Debye temperature, shear modulus and lattice parameter a of crystals with the zinc-blende structure

For 12 crystals with the zinc-blende structure, we calculated the Debye temperature, shear modulus and lattice parameter a with MACE-MPA-0 in MACE 0.3.16, and the results are gathered in the table below.

\begin{tabular}{lrrr}
\hline
crystal & elastic Debye temperature (K) & shear modulus (GPa) & a (Å) \\
\hline
GeC & 641.54 & 114.8 & 4.6241 \\
TiC & 558.34 & 58.4 & 4.7122 \\
BAs & 542.98 & 78.9 & 4.8062 \\
InN & 350.97 & 46.9 & 5.0618 \\
ZrC & 406.19 & 49.5 & 5.0738 \\
BeSe & 428.55 & 46.9 & 5.2188 \\
CuCl & 186.94 & 9.4 & 5.4317 \\
MgS & 364.85 & 19.5 & 5.7068 \\
CuI & 172.08 & 13.8 & 6.0846 \\
InAs & 211.76 & 20.5 & 6.1954 \\
MgTe & 182.99 & 11.6 & 6.4887 \\
CdTe & 148.43 & 11.8 & 6.6536 \\
\hline
\end{tabular}

GeC has the highest Debye temperature of the table, 641.54 K. At the other end is CdTe, with 148.43 K. There is a general tendency for the lattice parameter a to be smaller in crystals whose Debye temperature is higher. Not every pair follows this. Although BeSe has a higher Debye temperature than InN (428.55 K against 350.97 K), its lattice parameter a is larger (5.2188 Å against 5.0618 Å). If we separate out the 3 crystals that contain carbon, their Debye temperature averages 535.36 K. For the rest, the average is 287.73 K.